For 9 crystals of space group P4/mmm, effective electron mass and effective hole mass were computed at the RPBE level with SIESTA, as listed below. Geometry relaxation was done separately, with PBE. Unlike the other columns, mean atomic mass follows directly from the formula.

| crystal | electron mass (mₑ) | hole mass (mₑ) | mean atomic mass (u) |
|---|---|---|---|
| CsSnICl2 | 0.098 | 0.075 | 90 |
| Cs2Sn2IBrCl4 | 0.121 | 0.086 | 85 |
| La2ScAlO6 | 0.686 | 0.782 | 45 |
| Ba2TiSnO6 | 0.379 | 1.147 | 54 |
| Ba2HfTiO6 | 0.673 | 1.288 | 60 |
| Ba2ZrTiO6 | 0.626 | 1.309 | 51 |
| Ba2TiPbO6 | 0.269 | 1.323 | 63 |
| Sr3Hf2SnO9 | 0.423 | 1.387 | 59 |
| CsLaNb2O7 | 0.513 | 1.553 | 52 |

The effective electron mass ranges from 0.098 mₑ for CsSnICl2 to 0.686 mₑ for La2ScAlO6. The effective electron mass and the mean atomic mass tend to move in opposite directions across the table. Ba2HfTiO6 and Ba2TiSnO6 go against this: Ba2HfTiO6 has the larger effective electron mass (0.673 mₑ against 0.379 mₑ), yet its mean atomic mass is higher, 60 u against 54 u. For the remaining entries the mean effective electron mass is 0.553 mₑ, against 0.255 mₑ for the 4 that contain tin.